## Overview of lattice parameter a and density in crystals with the zinc-blende structure

This table collects calculated lattice parameter a and density for 12 crystals with the zinc-blende structure. The calculations used MS2 and were carried out in GPAW 26.7.0. The column for mean atomic mass is derived from the formula of each crystal and involves no calculation.

```
crystal  a (Å)  mean atomic mass (u)  density (g/cm³)
BN       3.601                 12.41              3.5
AlN      4.378                 20.49              3.2
BP       4.528                 20.89              3.0
BAs      4.776                 42.87              5.2
CuCl     5.375                 49.50              4.2
CuBr     5.660                 71.72              5.3
CdS      5.869                 72.23              4.7
CsCl     7.757                 84.18              2.4
AgSe     5.872                 93.42              6.1
AgBr     6.239                 93.89              5.1
InSb     6.498                118.29              5.7
HfGe     6.032                125.56              7.6
```

In general, a larger lattice parameter a goes with a higher mean atomic mass in this table. One exception is CsCl compared with HfGe. Its lattice parameter a of 7.757 Å exceeds the 6.032 Å of HfGe, while its mean atomic mass of 84.18 u is lower than the 125.56 u of HfGe. The 3 crystals that contain boron have a mean lattice parameter a of 4.302 Å, against 5.964 Å for the others.